The table lists the maximum zone-centre phonon frequency without LO shift and volume per atom of 12 crystals that contain hafnium, as calculated with MACE-MPA-0 in MACE 0.3.16.

| crystal | structure | max. phonon at Γ, no LO shift (cm⁻¹) | volume per atom (Å³) |
|---|---|---|---|
| Hf3Nb2 | P3m1 | 149.69 | 20.69 |
| Hf2TiNbSe8 | Cmm2 | 213.35 | 25.19 |
| Hf2SiGe | Pmmm | 292.87 | 18.45 |
| Hf3TiSi4 | Cmmm | 349.07 | 18.25 |
| HfTiSi4 | Amm2 | 408.31 | 15.23 |
| HfAg2WS6 | R3 | 409.03 | 20.11 |
| HfW4CN4 | R3m | 604.40 | 10.87 |
| Zr2HfVO8 | Pmm2 | 656.18 | 11.16 |
| HfTiTa2O8 | Immm | 663.58 | 11.90 |
| Ba2HfTiO6 | Pmm2 | 704.83 | 14.19 |
| Mg2HfTiO6 | Fm-3m | 911.55 | 12.38 |
| HfTiFe2H2 | Amm2 | 1098.25 | 10.15 |

Of the listed crystals, Hf2TiNbSe8 has the largest volume per atom, at 25.19 Å³, and HfTiFe2H2 the smallest, at 10.15 Å³. Where the volume per atom is larger, the maximum zone-centre phonon frequency without LO shift is usually lower.

One exception is given by Ba2HfTiO6 and HfW4CN4, with values of volume per atom of 14.19 Å³ and 10.87 Å³ and values of maximum zone-centre phonon frequency without LO shift of 704.83 cm⁻¹ and 604.40 cm⁻¹. Here the crystal with the larger volume per atom, Ba2HfTiO6, has the higher maximum zone-centre phonon frequency without LO shift. A second departure is seen between HfAg2WS6 and Hf3TiSi4. The volume per atom is larger for HfAg2WS6 (20.11 Å³) than for Hf3TiSi4 (18.25 Å³), whereas the maximum zone-centre phonon frequency without LO shift is higher for HfAg2WS6 (409.03 cm⁻¹) than for Hf3TiSi4 (349.07 cm⁻¹). Among the listed crystals, 4 contain oxygen. Their mean volume per atom is 12.41 Å³, compared with 17.37 Å³ for the rest.